For 9 crystals that contain tantalum, the table lists the volume per atom and formation energy as computed with PBEsol. I ran all calculations in GPAW.

```
crystal          volume per atom (Å³)  formation energy (eV/atom)
Ta3Re7 (P3m1)                    15.6                        0.14
YTaW3Mo (R3m)                    18.1                        0.10
Ta3Nb (Fm-3m)                    17.6                        0.00
TaAlCo (Cmmm)                    14.0                       -0.21
TaWSiC (C2/m)                    12.9                       -0.23
Ta3CN2 (Amm2)                    11.5                       -0.99
Ta3Al3N8 (Pm)                    13.3                       -1.08
Ta2NbN3 (P-3m1)                  10.6                       -1.16
ScTa2InO8 (Cm)                   12.8                       -2.68
```

Of all entries, YTaW3Mo has the largest volume per atom (18.1 Å³) and Ta2NbN3 the smallest (10.6 Å³). I observe a tendency for the formation energy to increase along with the volume per atom, with some exceptions. An exception is found for YTaW3Mo and Ta3Re7: the volume per atom of YTaW3Mo is larger (18.1 Å³ against 15.6 Å³), yet its formation energy is lower (0.10 eV/atom against 0.14 eV/atom). I find a similar volume per atom for TaWSiC and ScTa2InO8, 12.9 Å³ against 12.8 Å³, while the formation energy separates them clearly, -0.23 eV/atom against -2.68 eV/atom.